For 11 bromine-doped crystals I have computed the maximum gap near the Fermi level and substitution energy with PBEsol, using VASP 6.6.1. The results are collected in the table below.

```
crystal     crystal structure                                                                defect  max. gap near the Fermi level (eV)  substitution energy (eV)
Sn2SeS3                  R-3m                                            Br-doped, cell of 24 atoms                               0.712                     -0.42
KI                  CsCl type                                            Br-doped, cell of 32 atoms                               3.297                     -0.37
CsI                 rock salt                                            Br-doped, cell of 32 atoms                               3.888                     -0.35
GeSb2Te3Se                  –                                     Br-doped, sheet, cell of 28 atoms                               0.695                     -0.31
Sb4Te3S3                    –                                     Br-doped, sheet, cell of 20 atoms                               0.650                     -0.21
CdCl2                       –                                     Br-doped, sheet, cell of 36 atoms                               3.894                      0.20
Th2SeN2                I4/mmm                                            Br-doped, cell of 25 atoms                               1.772                      0.89
Ag2S                     Cmcm   Br-doped, −2.4% biaxial strain in the (001) plane, cell of 24 atoms                               0.383                      1.09
MgZnSe2                  P3m1  Br-doped, −0.8% biaxial strain in the (0001) plane, cell of 36 atoms                               1.556                      1.21
LiNbO3                    R3c                                            Br-doped, cell of 40 atoms                               2.491                      4.68
LaAlO3                   R-3c                                            Br-doped, cell of 40 atoms                               2.642                      8.57
```

I can see no clear relation between substitution energy and maximum gap near the Fermi level in this table. Averaged over the 3 crystals that contain sulfur, the maximum gap near the Fermi level is 0.582 eV. For the remaining crystals the mean is 2.529 eV.